Below are 14 crystals of space group P-4m2 that contain phosphorus. For each, formation energy and lattice parameter a were computed with PBE in CP2K 2026.2.

| crystal | formation energy (eV/atom) | a (Å) |
|---|---|---|
| BSbP2 | 0.150 | 3.1338 |
| AlBP2 | -0.296 | 3.4932 |
| GaBP2 | -0.214 | 3.5026 |
| GaAlP2 | -0.553 | 3.8953 |
| In2PN | 0.061 | 3.9098 |
| YGaP2 | -0.641 | 4.1203 |
| Al2SbP | -0.360 | 4.1472 |
| Ga2SbP | -0.232 | 4.1510 |
| Al3GaSb2P2 | -0.349 | 4.1577 |
| Na2InAuP2 | -0.230 | 4.2649 |
| Al2Ga2Sb3P | -0.191 | 4.2826 |
| Na2InAgP2 | -0.244 | 4.2879 |
| LiTlSnP2 | -0.097 | 4.3122 |
| In2SbP | -0.139 | 4.4628 |

The lattice parameter a of In2SbP is the largest here, at 4.4628 Å. That of BSbP2 is the smallest, at 3.1338 Å. Lattice parameter a and formation energy show no clear relation in this table. Replacing one element by the next in its group gives Al2SbP 4.1472 Å, Ga2SbP 4.1510 Å, In2SbP 4.4628 Å. The lattice parameter a increases each time.